### Computed longitudinal speed of sound, minimum optical phonon frequency and elastic constant C12 for crystals that contain oxygen

Calculations with MACE-MPA-0 in MACE provided the longitudinal speed of sound, minimum optical phonon frequency and elastic constant C12 of the 12 crystals that contain oxygen listed here.

```
crystal    structure  longitudinal speed of sound (km/s)  min. optical phonon at Γ (cm⁻¹)  C12 (GPa)
SrTiAl2O6     P4/mmm                               8.311                           −314.6        133
NaTa2BiO6      Fm-3m                               5.735                            −93.0        109
Sc2ZnGeO6      P-6m2                               6.433                            −42.9        146
LuGaIn2O6      P-6m2                               5.633                             59.5        154
LiTa2AgO6         R3                               4.992                             62.8         61
La2ReO5         P4/n                               5.150                             62.9         99
Cd2As2O7       Fd-3m                               6.727                             86.0        123
KLiBi2O6          R3                               4.164                             87.5         43
Zn3CdO4        P-43m                               5.270                             93.4        105
MnFeBi2O6        R-3                               4.485                            100.8         99
CaLaAlO4        I4mm                               7.281                            126.8         88
LuAl3O6           R3                               7.389                            160.3        161
```

As a tendency, the elastic constant C12 is higher for the crystals with a higher longitudinal speed of sound. The tendency fails for CaLaAlO4 and LuGaIn2O6. Although CaLaAlO4 has the higher longitudinal speed of sound, 7.281 km/s against 5.633 km/s, its elastic constant C12 of 88 GPa is lower than the 154 GPa of LuGaIn2O6. For CaLaAlO4 and LuAl3O6, the longitudinal speed of sound is 7.281 km/s and 7.389 km/s, nearly the same, whereas the elastic constant C12 is 88 GPa and 161 GPa. Imaginary phonon frequencies are reported here with a negative sign. Wherever one appears, the structure is unstable in this form.